Listed below are the maximum shift of a host atom, density of states near the Fermi level and defect formation energy of 10 point defects in crystals that contain germanium. All values were obtained from calculations with PBE in GPAW 26.7.0.

| crystal | crystal structure | defect | max. shift of a host atom (Å) | DOS within 0.4 eV of the Fermi level (states/eV per atom) | defect formation energy (eV) |
|---|---|---|---|---|---|
| Ge3Sn | P6_3mc | F interstitial, cell of 33 atoms | 0.075 | 0.127 | −2.394 |
| Ti5Ge3 | P6_3/mcm | H interstitial, cell of 33 atoms | 0.010 | 0.805 | −0.467 |
| Si2Ge3Sn | P3m1 | Ge-on-Sn antisite, cell of 24 atoms | 0.140 | 0.074 | −0.261 |
| Si4Ge3C | P-43m | C vacancy, cell of 31 atoms | 1.766 | 0.222 | −0.110 |
| Ge3C | P3m1 | Ge-on-C antisite (site 1 of 2), cell of 32 atoms | 0.460 | 0.140 | 0.918 |
| Ti2SiGe | Pmmm | Si vacancy, cell of 31 atoms | 0.126 | 0.743 | 1.839 |
| MoGe2 | Pnma | Ge vacancy (8-fold site), cell of 23 atoms | 0.225 | 0.445 | 2.200 |
| Si2Ge5Sn | P3m1 | Ge vacancy (site 2 of 5), cell of 31 atoms | 0.813 | 0.072 | 2.315 |
| Si4GeSnC4 | P3m1 | C vacancy (site 3 of 4), cell of 29 atoms | 0.924 | 0.171 | 2.804 |
| CaBe2Ge2 | P4/nmm | Ca interstitial, cell of 31 atoms | 1.328 | 0.164 | 4.261 |

The C vacancy in Si4Ge3C is found to have the largest maximum shift of a host atom in the table (1.766 Å), while the H interstitial in Ti5Ge3 has the smallest (0.010 Å). For most entries, a higher defect formation energy is accompanied by a larger maximum shift of a host atom. The Ge vacancy in MoGe2 and the C vacancy in Si4Ge3C run against this tendency. Although the Ge vacancy in MoGe2 has the higher defect formation energy (2.200 eV, compared with −0.110 eV for the C vacancy in Si4Ge3C), its maximum shift of a host atom of 0.225 Å is smaller than the 1.766 Å of the C vacancy in Si4Ge3C. Defect energies are for neutral defects, with atoms exchanged with the pure elements.